Crystals of two elements compared by band gaps

For 12 crystals of two elements, we calculated the band gaps with PBE, using VASP, and collect the results here. Geometries were relaxed with r2SCAN before the runs reported here. No calculation is needed for the mean atomic mass, which the formula fixes.

| crystal | structure | mean atomic mass (u) | band gap (eV) |
|---|---|---|---|
| In2O3 | P-4m2 | 55.5 | 0.000 |
| Ta2O5 | Pmmn | 63.1 | 2.315 |
| CaTe2 | Pa-3 | 98.4 | 1.755 |
| Hf3Ge2 | P4/mbm | 136.1 | 0.000 |
| GaAs | wurtzite | 72.3 | 0.466 |
| SiGe | P-6m2 | 50.4 | 0.341 |
| SiC | NiAs type | 20.0 | 0.000 |
| Si15Ge | Amm2 | 30.9 | 0.565 |
| TiO2 | P4_2/mnm | 26.6 | 1.860 |
| InAs | zinc blende | 94.9 | 0.000 |
| SiSn | P3m1 | 73.4 | 0.354 |
| Si2N | rutile | 23.4 | 0.000 |

Taken as a group, the 3 crystals that contain oxygen have a mean band gap of 1.392 eV, while the others have one of 0.387 eV. Here the band gap does not follow the mean atomic mass in any obvious way.